## Density and mean nearest-neighbour distance across crystals of space group R-3m

Using SevenNet 0.13.0 and SevenNet-0, the density and mean nearest-neighbour distance were calculated for 10 crystals of space group R-3m, as listed in the table below. The column for the mean atomic mass is taken from the formula rather than from the calculations.

| crystal | density (g/cm³) | mean nearest-neighbour distance (Å) | mean atomic mass (u) |
|---|---|---|---|
| Bi | 9.66 | 3.13 | 209 |
| SrPbS2 | 5.38 | 3.02 | 90 |
| K3Cu3As2 | 3.77 | 2.79 | 57 |
| CuBiS2 | 6.99 | 2.66 | 84 |
| TaNbSi2 | 8.20 | 2.56 | 83 |
| TiSn3S8 | 3.91 | 2.52 | 55 |
| YOF | 5.07 | 2.34 | 41 |
| In2Co3S2 | 6.98 | 2.31 | 67 |
| Sc3Al2N5 | 4.19 | 2.16 | 26 |
| Al4C3 | 2.92 | 1.98 | 21 |

As a rule, the mean atomic mass and the mean nearest-neighbour distance go up together here, though not in every case. It does not hold for TaNbSi2 and K3Cu3As2. Here the crystal with the higher mean atomic mass, TaNbSi2 (83 u against 57 u), is also the one whose mean nearest-neighbour distance is smaller (2.56 Å against 2.79 Å). Likewise, In2Co3S2 does not follow the pattern relative to TiSn3S8. Its mean atomic mass is higher (67 u, compared with 55 u for TiSn3S8), and yet its mean nearest-neighbour distance of 2.31 Å is smaller than the value of 2.52 Å for TiSn3S8. Looking at the mean nearest-neighbour distance, Al4C3 is at the low end of the table with 1.98 Å and Bi at the high end with 3.13 Å.